The following table gives calculated values of the band gap, mean nearest-neighbour distance and maximum zone-centre phonon frequency without LO shift for 7 crystals that contain lanthanum. All calculations were carried out with PBE in the unnamed plane-wave code.

```
crystal	band gap (eV)	mean nearest-neighbour distance (Å)	max. phonon at Γ, no LO shift (cm⁻¹)
NaSrLaTeO6 (F-43m)	3.0	2.1399	750.1
Ba2LaSbO6 (R-3)	3.8	2.2120	672.1
LaAl3Au (I4mm)	0.0	2.6899	334.6
La2AlGa3Ni2 (Cmmm)	0.0	2.6457	324.3
LaPd2Ge2 (I4/mmm)	0.0	2.7067	214.6
LaPdBiSb (P4/nmm)	0.0	3.0169	156.9
La7Co3 (P6_3mc)	0.0	2.8055	133.2
```

- Of all the crystals listed, NaSrLaTeO6 had the highest maximum zone-centre phonon frequency without LO shift and La7Co3 the lowest.
- In most cases, a crystal with a larger mean nearest-neighbour distance than another had a lower maximum zone-centre phonon frequency without LO shift.
- This did not hold for LaAl3Au and La2AlGa3Ni2. The mean nearest-neighbour distance of LaAl3Au was larger (2.6899 Å against 2.6457 Å), while its maximum zone-centre phonon frequency without LO shift was higher (334.6 cm⁻¹ against 324.3 cm⁻¹).